## Crystals that contain tin: density and volume per atom

Calculations with GFN1-xTB, performed in tblite 0.8.0, provide the density and volume per atom of the 12 crystals that contain tin tabulated below.

```
crystal      structure  density (g/cm³)  volume per atom (Å³)
Ge3Sn             C2/m             5.34                 26.16
Ge3Sn            P-4m2             5.36                 26.07
Ge4Sn             Imm2             5.28                 25.73
SiGe2Sn     I2_12_12_1             4.77                 25.41
Si7Ge3Sn4          R3m             4.16                 25.37
Ge11Sn              Cm             5.09                 24.93
Si2Ge3Sn            Cm             4.44                 24.48
Si5Sn             Imm2             3.08                 23.26
Si3Ge4Sn2C        P3m1             4.65                 22.27
Si7Sn2C             Cm             3.59                 20.64
Si11Sn            C222             3.44                 17.18
Si3GeSnC3         Pmm2             4.70                 13.76
```

Among the entries, Ge3Sn (P-4m2) has the highest density, at 5.36 g/cm³, and Si5Sn has the lowest density, at 3.08 g/cm³. In general, the volume per atom is larger where the density is higher. Against this tendency, Si3GeSnC3 has a higher density than Si5Sn (4.70 g/cm³ and 3.08 g/cm³) but a smaller volume per atom (13.76 Å³ and 23.26 Å³). Density is the mean atomic mass divided by the volume per atom. With the mass in u and the volume in Å³, multiplying by 1.6605 gives the density in g/cm³. The crystals Si3Ge4Sn2C and Si3GeSnC3 have nearly the same density (4.65 g/cm³ and 4.70 g/cm³) but clearly different values of volume per atom (22.27 Å³ and 13.76 Å³).